This table holds calculated mean nearest-neighbour distance and band gap for 11 films that contain sulfur. The calculations used PBEsol and were run in GPAW 26.7.0.

```
crystal          crystal structure                   film  mean nearest-neighbour distance (Å)  band gap (eV)
Ba2Li2CS(11-20)              P-6m2                  4.1 Å                               2.4285           0.00
Cd5SeS4(100)                  Imm2                  6.2 Å                               2.4798           1.67
V2SeS(11-20)                     –  7 Å, S at the surface                               2.3826           0.00
InS(001)                      Pnnm                  7.9 Å                               2.5302           1.25
Lu2S3(0001)                   R-3c                  9.0 Å                               2.6036           2.33
TiS(11-20)                 WC type                  6.4 Å                               2.3917           0.00
AlGaS3(100)                   C2/m                 15.1 Å                               2.2928           0.95
FeS2(100)                     Pnnm                  8.8 Å                               2.1389           0.00
CdHgS2(100)                 Pmn2_1                  8.3 Å                               2.4747           1.38
ZrHfS4(010)                 P2_1/m                  5.6 Å                               2.4767           0.70
Cs2HfS3(010)                P2_1/m                  7.7 Å                               2.6918           2.50
```

The mean nearest-neighbour distance ranges from 2.1389 Å for FeS2(100) to 2.6918 Å for Cs2HfS3(010). In most cases, the crystal with the larger band gap also has the larger mean nearest-neighbour distance. The tendency does not hold for AlGaS3(100) and Ba2Li2CS(11-20). Here AlGaS3(100) has the larger band gap, 0.95 eV against 0.00 eV, but a smaller mean nearest-neighbour distance, 2.2928 Å against 2.4285 Å.